### Crystals of space group P4/mmm: elastic constant C44, Debye temperature and Young's modulus

The table lists elastic constant C44, Debye temperature and Young's modulus for 11 crystals of space group P4/mmm, calculated with PET-MAD-S 1.6 in UPET.

```json
[
  {"crystal": "VInPb2O6", "C44 (GPa)": 19.8, "elastic Debye temperature (K)": 328.04, "Young's modulus (GPa)": 124.81},
  {"crystal": "TaNb2Mo3", "C44 (GPa)": 54.8, "elastic Debye temperature (K)": 325.90, "Young's modulus (GPa)": 177.96},
  {"crystal": "CdSnTeSe", "C44 (GPa)": 17.5, "elastic Debye temperature (K)": 216.83, "Young's modulus (GPa)": 66.20},
  {"crystal": "LuGaIn2", "C44 (GPa)": 35.8, "elastic Debye temperature (K)": 230.21, "Young's modulus (GPa)": 86.56},
  {"crystal": "TaNbCN", "C44 (GPa)": 74.7, "elastic Debye temperature (K)": 481.33, "Young's modulus (GPa)": 304.15},
  {"crystal": "Zr2TiIn", "C44 (GPa)": 57.4, "elastic Debye temperature (K)": 268.00, "Young's modulus (GPa)": 88.53},
  {"crystal": "MgAl", "C44 (GPa)": 34.7, "elastic Debye temperature (K)": 497.07, "Young's modulus (GPa)": 89.66},
  {"crystal": "LiAgCl2", "C44 (GPa)": 11.2, "elastic Debye temperature (K)": 224.88, "Young's modulus (GPa)": 34.81},
  {"crystal": "Al3CuRu2", "C44 (GPa)": 114.5, "elastic Debye temperature (K)": 523.26, "Young's modulus (GPa)": 254.27},
  {"crystal": "TiNbC2", "C44 (GPa)": 145.0, "elastic Debye temperature (K)": 792.57, "Young's modulus (GPa)": 433.94},
  {"crystal": "HgPbSe2", "C44 (GPa)": 18.1, "elastic Debye temperature (K)": 183.55, "Young's modulus (GPa)": 62.24}
]
```

The highest elastic constant C44 in the table belongs to TiNbC2 (145.0 GPa), the lowest to LiAgCl2 (11.2 GPa). Young's modulus and elastic constant C44 tend to move together here. Crystals with a higher Young's modulus mostly show a higher elastic constant C44. The tendency does not hold for VInPb2O6 compared with LuGaIn2. With Young's modulus values of 124.81 GPa and 86.56 GPa, their elastic constants C44 are 19.8 GPa and 35.8 GPa, so the elastic constant C44 of VInPb2O6 is lower.